This table gives calculated mean nearest-neighbour distance and formation energy for 10 crystals that contain cobalt. The calculations used PBEsol and were run in Quantum ESPRESSO.

```
crystal                mean nearest-neighbour distance (Å)  formation energy (eV/atom)
CoNiRu (Imm2)                                        2.478                       0.124
CaMg9Co2 (P6/mmm)                                    2.716                       0.112
CoNi2Pt (Pmmm)                                       2.461                      -0.032
Co2NiPt (Pmmm)                                       2.429                      -0.032
CoNi2Si (Heusler)                                    2.389                      -0.282
Co2Ni6Si3Ge (P3m1)                                   2.309                      -0.464
Co2NiRuSi8 (P4/mmm)                                  2.316                      -0.486
NbCoSi (half-Heusler)                                2.412                      -0.685
CoIr3Si4 (Pm)                                        2.353                      -0.688
MgCo3O4 (C2/m)                                       2.036                      -1.128
```

In most cases, a crystal with a larger mean nearest-neighbour distance than another also has the higher formation energy of the two. The tendency does not hold for NbCoSi and Co2Ni6Si3Ge: NbCoSi has the larger mean nearest-neighbour distance of the two, 2.412 Å against 2.309 Å, but its formation energy, -0.685 eV/atom, is lower than that of Co2Ni6Si3Ge, -0.464 eV/atom. Co2NiPt and NbCoSi have nearly the same mean nearest-neighbour distance (2.429 Å and 2.412 Å), but their formation energy differs clearly: -0.032 eV/atom against -0.685 eV/atom.